### Calculated lattice parameter a, transverse speed of sound, longitudinal speed of sound and Poisson's ratio for crystals of the CsCl type

Using the unnamed code with r2SCAN+rVV10, we calculated the lattice parameter a, transverse speed of sound, longitudinal speed of sound and Poisson's ratio of 7 crystals of the CsCl type. The table summarises these values.

```
crystal,a (Å),transverse speed of sound (km/s),longitudinal speed of sound (km/s),Poisson's ratio
InNi,3.10,2.2,4.6,0.3490
AlIr,2.99,2.9,5.5,0.3081
FeCo,2.83,3.7,6.5,0.2574
TiCo,2.98,3.7,6.5,0.2663
AlRu,2.98,3.9,6.9,0.2724
AlRh,2.97,3.6,6.7,0.2871
AlNi,2.86,3.7,6.9,0.2963
```

- The lattice parameter a ranges from 2.83 Å for FeCo up to 3.10 Å for InNi.
- There is a general tendency for the Poisson's ratio to be higher in crystals whose lattice parameter a is larger.
- Not every pair follows this. Although TiCo has a larger lattice parameter a than AlNi (2.98 Å against 2.86 Å), its Poisson's ratio is lower (0.2663 against 0.2963).